### Computed band gap and volume per atom for a set of crystals that contain oxygen

For 15 crystals that contain oxygen, we report the band gap and volume per atom as obtained from calculations with RPBE, run in VASP. No calculation is needed for the mean atomic mass, which is obtained from the composition given by the formula.

| crystal | structure | band gap (eV) | mean atomic mass (u) | volume per atom (Å³) |
|---|---|---|---|---|
| AlBO3 | R-3c | 5.8 | 17.2 | 8.34 |
| Al2O3 | R-3c | 5.7 | 20.4 | 8.92 |
| LiNbO3 | R3c | 3.4 | 29.6 | 11.48 |
| Sr2ZrO4 | I4/mmm | 3.2 | 47.2 | 16.24 |
| Ba2YNbO6 | Fm-3m | 2.9 | 55.2 | 15.94 |
| TiO2 | P4_2/mnm | 1.8 | 26.6 | 10.94 |
| ScAl2InO6 | I-42m | 1.6 | 31.0 | 10.19 |
| AlBiO3 | P6_3/mmc | 1.5 | 56.8 | 13.43 |
| LaFe2BiO6 | R3 | 1.0 | 55.6 | 13.05 |
| InFe2BiO6 | R3 | 0.8 | 53.1 | 12.62 |
| FeRuBi2O6 | R3 | 0.0 | 67.1 | 13.31 |
| OsTcO6 | P4/mmm | 0.0 | 47.9 | 13.55 |
| MoTeO6 | P4cc | 0.0 | 39.9 | 13.88 |
| HfWO4 | Cmmm | 0.0 | 71.1 | 12.40 |
| HfWO4 | P4/mmm | 0.0 | 71.1 | 10.62 |

Across the table, crystals with a larger band gap tend to have a lower mean atomic mass, although the trend is not strict. Set against MoTeO6, AlBiO3 breaks the pattern: with 1.5 eV its band gap is larger than the 0.0 eV of MoTeO6, but with 56.8 u its mean atomic mass is higher than the 39.9 u of MoTeO6. The 4 crystals that contain aluminium have a mean band gap of 3.6 eV, compared with 1.2 eV for the rest.